Below are 9 crystals that contain zirconium with their minimum optical phonon frequency, mean nearest-neighbour distance and maximum zone-centre phonon frequency without LO shift, as calculated using SevenNet with SevenNet-0.

```
crystal              min. optical phonon at Γ (cm⁻¹)  mean nearest-neighbour distance (Å)  max. phonon at Γ, no LO shift (cm⁻¹)
BaSrZr2O6 (R3m)                                 −125                                 2.24                                 799.0
SrZrAl2O6 (R32)                                 −221                                 1.97                                 782.5
SrZrHfPbO6 (F-43m)                              −166                                 2.25                                 819.8
ZrHf5N6 (C2/m)                                    81                                 2.25                                 478.3
Zr3Hg (Pm-3n)                                     51                                 2.89                                 146.6
Zr2TiSn3O9 (Amm2)                               −133                                 2.02                                 718.9
ZrPtPb3O7 (I4mm)                                −130                                 2.17                                 662.1
Ba3ZrAl2O8 (Cm)                                  −49                                 2.07                                 717.8
ZrTi2Ge3O9 (P4/mmm)                             −299                                 2.08                                 797.8
```

Maximum zone-centre phonon frequency without LO shift and minimum optical phonon frequency tend to move in opposite directions here, with some exceptions. One exception: BaSrZr2O6 has the higher maximum zone-centre phonon frequency without LO shift (799.0 cm⁻¹ against 782.5 cm⁻¹ for SrZrAl2O6), yet its minimum optical phonon frequency (−125 cm⁻¹) is higher than that of SrZrAl2O6 (−221 cm⁻¹).

Reading the table: phonon frequencies listed as negative are imaginary frequencies. Where one appears, the structure is not stable in this form.